### Calculated band gap, formation energy, effective electron mass and effective hole mass of crystals that contain antimony

Calculations with PBEsol in VASP give the band gap, formation energy, effective electron mass and effective hole mass of the 7 crystals that contain antimony listed here.

| crystal | structure | band gap (eV) | formation energy (eV/atom) | electron mass (mₑ) | hole mass (mₑ) |
|---|---|---|---|---|---|
| YSb5O12 | R-3m | 3.1 | -1.7761 | 1.29 | 1.401 |
| B3Sb2P | P3m1 | 0.4 | 0.2415 | 0.36 | 0.231 |
| Al3GaSb3As | Pm | 0.5 | -0.1555 | 0.16 | 0.178 |
| Al3GaGeSb2Te | Cm | 0.6 | -0.1268 | 0.14 | 0.164 |
| Al2In3BSb3P3 | P31m | 0.3 | -0.0821 | 0.10 | 0.157 |
| Al4In4SbAs3P4 | Cm | 0.5 | -0.2786 | 0.08 | 0.182 |
| Al2Ga2SbAs3 | C2 | 0.7 | -0.2895 | 0.07 | 0.132 |

Crystals with a larger effective hole mass tend to have a larger effective electron mass as well. One counterexample is Al4In4SbAs3P4, whose effective hole mass of 0.182 mₑ is larger than that of Al3GaGeSb2Te (0.164 mₑ), although its effective electron mass, 0.08 mₑ, is smaller than the 0.14 mₑ of Al3GaGeSb2Te. Of the crystals in the table, YSb5O12 has the largest effective hole mass at 1.401 mₑ, and Al2Ga2SbAs3 has the smallest, at 0.132 mₑ.